# Crystals that contain titanium and their Young's modulus, transverse speed of sound and bulk modulus

We calculated the Young's modulus, transverse speed of sound and bulk modulus of 14 crystals that contain titanium. The method was SevenNet-0. The calculations ran in SevenNet.

```json
[
  {"crystal": "TiSiC2", "structure": "R3m", "Young's modulus (GPa)": 183, "transverse speed of sound (km/s)": 4.40, "bulk modulus (GPa)": 191},
  {"crystal": "Ti3Pb2S2", "structure": "R-3m", "Young's modulus (GPa)": 75, "transverse speed of sound (km/s)": 1.98, "bulk modulus (GPa)": 70},
  {"crystal": "NaLaTi2O6", "structure": "P4/mmm", "Young's modulus (GPa)": 216, "transverse speed of sound (km/s)": 4.13, "bulk modulus (GPa)": 173},
  {"crystal": "TiSiO4", "structure": "P2_1", "Young's modulus (GPa)": 44, "transverse speed of sound (km/s)": 3.28, "bulk modulus (GPa)": 14},
  {"crystal": "HfTiNb2Si8", "structure": "Cm", "Young's modulus (GPa)": 122, "transverse speed of sound (km/s)": 2.79, "bulk modulus (GPa)": 144},
  {"crystal": "Mg2Ti3GaO8", "structure": "R-3m", "Young's modulus (GPa)": 143, "transverse speed of sound (km/s)": 3.57, "bulk modulus (GPa)": 154},
  {"crystal": "HfTiN2", "structure": "P4/mmm", "Young's modulus (GPa)": 304, "transverse speed of sound (km/s)": 3.43, "bulk modulus (GPa)": 284},
  {"crystal": "TiTaCN", "structure": "P-6m2", "Young's modulus (GPa)": 258, "transverse speed of sound (km/s)": 3.15, "bulk modulus (GPa)": 249},
  {"crystal": "TiMoN2", "structure": "Pmm2", "Young's modulus (GPa)": 325, "transverse speed of sound (km/s)": 4.10, "bulk modulus (GPa)": 377},
  {"crystal": "TiTaNbCo9", "structure": "Amm2", "Young's modulus (GPa)": 161, "transverse speed of sound (km/s)": 2.44, "bulk modulus (GPa)": 203},
  {"crystal": "TiNbCN", "structure": "P3m1", "Young's modulus (GPa)": 302, "transverse speed of sound (km/s)": 4.25, "bulk modulus (GPa)": 258},
  {"crystal": "Ti4SN4O", "structure": "Cm", "Young's modulus (GPa)": 50, "transverse speed of sound (km/s)": 2.61, "bulk modulus (GPa)": 42},
  {"crystal": "Ca2TiNbO6", "structure": "Pmm2", "Young's modulus (GPa)": 122, "transverse speed of sound (km/s)": 3.32, "bulk modulus (GPa)": 128},
  {"crystal": "BaSrTiPbO6", "structure": "Pmm2", "Young's modulus (GPa)": 130, "transverse speed of sound (km/s)": 2.82, "bulk modulus (GPa)": 90}
]
```

The Young's modulus and the bulk modulus tend to rise together. There may be exceptions. An exception is NaLaTi2O6. Its Young's modulus of 216 GPa is higher than the 161 GPa of TiTaNbCo9. Its bulk modulus of 173 GPa is lower than the 203 GPa of TiTaNbCo9. Averaged over the 5 crystals that contain nitrogen, the Young's modulus is 248 GPa. Averaged over the others, it is 133 GPa. TiMoN2 has the highest Young's modulus, with 325 GPa. TiSiO4 has the lowest, with 44 GPa.